Calculated effective hole mass and effective electron mass of single layers

The table below lists the effective hole mass and effective electron mass of 6 single layers, calculated with PBEsol in GPAW. Before these calculations, the structures had been relaxed with rev-vdW-DF2.

| crystal | hole mass (mₑ) | electron mass (mₑ) |
|---|---|---|
| Ge2SeS | 0.3 | 0.3 |
| HfPtSe2S2 | 0.3 | 0.4 |
| WS2 | 0.4 | 0.3 |
| BN | 0.6 | 0.9 |
| MoTe2 | 0.7 | 0.6 |
| MoO3 | 1.2 | 0.6 |

In most cases, the crystal with the larger effective electron mass also has the larger effective hole mass. Against the tendency, the effective hole mass of HfPtSe2S2 is smaller than that of WS2 (0.3 mₑ against 0.4 mₑ), even though HfPtSe2S2 has the larger effective electron mass (0.4 mₑ against 0.3 mₑ). For the 3 entries that contain sulfur, the effective hole mass averages 0.3 mₑ. The remaining entries average 0.8 mₑ.